Using SIESTA at the PBEsol level, we computed the maximum gap near the Fermi level and maximum atomic spin moment of 7 point defects in crystals that contain silicon. The table collects these results. The structures used here were not relaxed with the same method: they had been relaxed with PBE beforehand.

```
crystal    crystal structure                                      defect  max. gap near the Fermi level (eV)  max. spin moment of an atom (μB)
SnSiO4                C222_1                   N-doped, cell of 24 atoms                                 1.4                             0.769
La3AgSiS7               P6_3                                     7.14% P                                 1.4                             0.506
Si3Ge3N8                  Pm  Si vacancy (site 1 of 3), cell of 27 atoms                                 2.2                             0.425
Si2GeN4                   Cc   N vacancy (site 3 of 4), cell of 27 atoms                                 1.0                             0.278
Si3N4                   P31c   N vacancy (site 4 of 4), cell of 27 atoms                                 2.7                             0.196
SiO2                  P3_121                  Ga-doped, cell of 27 atoms                                 5.0                             0.169
Hf3Si3N8                  R3  N vacancy (next to 3 Si), cell of 27 atoms                                 1.1                             0.162
```

Sorting the crystals by maximum atomic spin moment does not bring any order into the maximum gap near the Fermi level. The maximum gap near the Fermi level is largest for Ga-doped SiO2, at 5.0 eV, and smallest for the N vacancy in Si2GeN4, at 1.0 eV.